## Calculated effective electron mass and minimum direct gap of crystals that contain selenium

Below, 8 crystals that contain selenium are listed together with their effective electron mass and minimum direct gap. All values were computed in SIESTA 5.4.2 with PBE. Prior to these calculations, all structures were relaxed with PBEsol.

| crystal | structure | electron mass (mₑ) | minimum direct gap (eV) |
|---|---|---|---|
| NaLi3Se2 | Cmme | 0.588 | 1.689 |
| Mg5TeSe2S2 | I4mm | 0.371 | 1.831 |
| ZnBe3Se2S2 | R3m | 0.363 | 3.109 |
| LiGaSeS | Pmn2_1 | 0.263 | 0.899 |
| Mg2Zn3SeS4 | R3m | 0.191 | 2.063 |
| MgCdCu4Si2Se8 | Pm | 0.114 | 0.755 |
| ZnCdSeS | P3m1 | 0.114 | 0.765 |
| In2HgSe4 | Aem2 | 0.076 | 0.475 |

A larger minimum direct gap is, for most entries, accompanied by a larger effective electron mass. ZnBe3Se2S2 and NaLi3Se2 run counter to this tendency. With 3.109 eV, ZnBe3Se2S2 has a larger minimum direct gap than NaLi3Se2 with 1.689 eV, but a smaller effective electron mass: 0.363 mₑ compared with 0.588 mₑ. Not all of these crystals are necessarily makeable, and calculations of this kind do not decide the matter. Some exist only on paper.